## Table of calculated formation energy, minimum direct gap and volume per atom: crystals that contain aluminium

Listed below are the formation energy, minimum direct gap and volume per atom of 10 crystals that contain aluminium, as calculated with PBE in VASP 6.6.1. Unlike the other quantities, the mean atomic mass was not calculated but derived from the formula. Compared with measurements, volumes from PBE are usually slightly too large, and densities slightly too low.

```
crystal        structure  mean atomic mass (u)  formation energy (eV/atom)  minimum direct gap (eV)  volume per atom (Å³)
CaZrAl2O6            R32                 28.13                       -3.06                    3.680                10.119
GaAl3N4           P6_3mc                 25.84                       -1.17                    3.391                10.911
ZrAl2PbO6         P4/mmm                 44.84                       -2.52                    2.616                10.458
AlGaSnO5            P2/m                 36.93                       -2.12                    2.060                11.700
AlGa2P3               R3                 43.23                       -0.48                    1.470                20.870
LuSc3AlN5            R3m                 40.69                       -1.70                    1.231                11.303
Al4GaIn2As7         Imm2                 66.55                       -0.38                    0.556                25.150
Al2In5N7            R-3m                 51.87                       -0.01                    0.529                11.717
LuAlGa2Se6            R3                 81.52                       -0.80                    0.306                23.463
AlGa3In4As2P6         Pm                 64.44                       -0.30                    0.164                24.309
```

In most cases, the mean atomic mass is lower where the minimum direct gap is larger. One deviation is seen for ZrAl2PbO6 compared with LuSc3AlN5: the minimum direct gap is larger for ZrAl2PbO6 (2.616 eV) than for LuSc3AlN5 (1.231 eV), whereas the mean atomic mass of ZrAl2PbO6 (44.84 u) is higher than that of LuSc3AlN5 (40.69 u).